### Crystals of space group P-3m1, calculated mean nearest-neighbour distance, formation energy and density

For 13 crystals of space group P-3m1, the mean nearest-neighbour distance, formation energy and density were calculated with PBE in GPAW 26.7.0. The values are given below.

\begin{tabular}{lrrr}
\hline
crystal & mean nearest-neighbour distance (Å) & formation energy (eV/atom) & density (g/cm³) \\
\hline
LiAgGe2B2 & 2.32 & 0.30 & 5.263 \\
In2AuSb2 & 3.16 & 0.10 & 8.710 \\
NiAuBi2 & 2.77 & -0.06 & 12.103 \\
NiPd2Si6 & 2.43 & -0.22 & 5.250 \\
Ni5Te8 & 2.61 & -0.22 & 7.707 \\
TiAl4C4 & 2.02 & -0.25 & 3.321 \\
CaZn2Sb2 & 2.82 & -0.45 & 5.290 \\
SrCd2Sb2 & 3.01 & -0.52 & 5.896 \\
BaSrIn4As4 & 2.85 & -0.62 & 5.415 \\
Mg2HgSe3 & 2.79 & -0.81 & 6.051 \\
TiWN2 & 2.16 & -0.89 & 10.845 \\
Li2CeAs2 & 2.72 & -0.99 & 4.634 \\
Zr2HfN3 & 2.27 & -1.74 & 9.329 \\
\hline
\end{tabular}

The mean nearest-neighbour distance of In2AuSb2, 3.16 Å, is the largest mean nearest-neighbour distance in the table. At the other end stands TiAl4C4 with 2.02 Å. The formation energy does not follow the mean nearest-neighbour distance in any clear way here.

With PBE, volumes are usually slightly overestimated, and the densities are correspondingly slightly too low.